Lattice parameter c, mean nearest-neighbour distance, shear modulus and bulk modulus for crystals of space group P31m that contain tin

Below are the lattice parameter c, mean nearest-neighbour distance, shear modulus and bulk modulus of 7 crystals of space group P31m that contain tin. These were computed, not measured. We used PET-OMat-S as run in UPET.

\begin{tabular}{lrrrr}
\hline
crystal & c (Å) & mean nearest-neighbour distance (Å) & shear modulus (GPa) & bulk modulus (GPa) \\
\hline
SiGe6Sn5 & 7.07 & 2.576 & 33.08 & 49.42 \\
Si6GeSn5 & 6.94 & 2.487 & 36.93 & 55.19 \\
Si5Ge4Sn3 & 6.81 & 2.493 & 38.59 & 58.27 \\
Si8GeSn3 & 6.73 & 2.446 & 41.07 & 64.15 \\
Si6Ge5Sn & 6.59 & 2.418 & 47.53 & 68.45 \\
Si5Sn & 6.57 & 2.399 & 48.15 & 74.66 \\
Si5SnC6 & 5.20 & 1.915 & 158.91 & 191.70 \\
\hline
\end{tabular}

The lattice parameter c was largest for SiGe6Sn5 (7.07 Å) and smallest for Si5SnC6 (5.20 Å). The crystal first by lattice parameter c was last by shear modulus, and so on through the whole table. No pair broke this.